The following elastic constant C13 and formation energy of 7 crystals that contain nickel were calculated with MACE at the MACE-MPA-0 level.

| crystal | C13 (GPa) | formation energy (eV/atom) |
|---|---|---|
| Al2Ni7Si2 (P-6m2) | 75.94 | -0.466 |
| Fe2NiCu (P3m1) | 79.21 | 0.089 |
| NiSb (NiAs type) | 62.69 | -0.278 |
| Ni6WMo (P-6m2) | 140.46 | -0.056 |
| FeCo2Ni3 (P4mm) | 154.98 | -0.004 |
| Ni4SiGe3 (I4mm) | 98.31 | -0.237 |
| Al3NiPtIr (P4mm) | 196.14 | -0.843 |

The formation energy ranges from -0.843 eV/atom for Al3NiPtIr to 0.089 eV/atom for Fe2NiCu. In this set, formation energies and elastic constants C13 vary without any clear connection.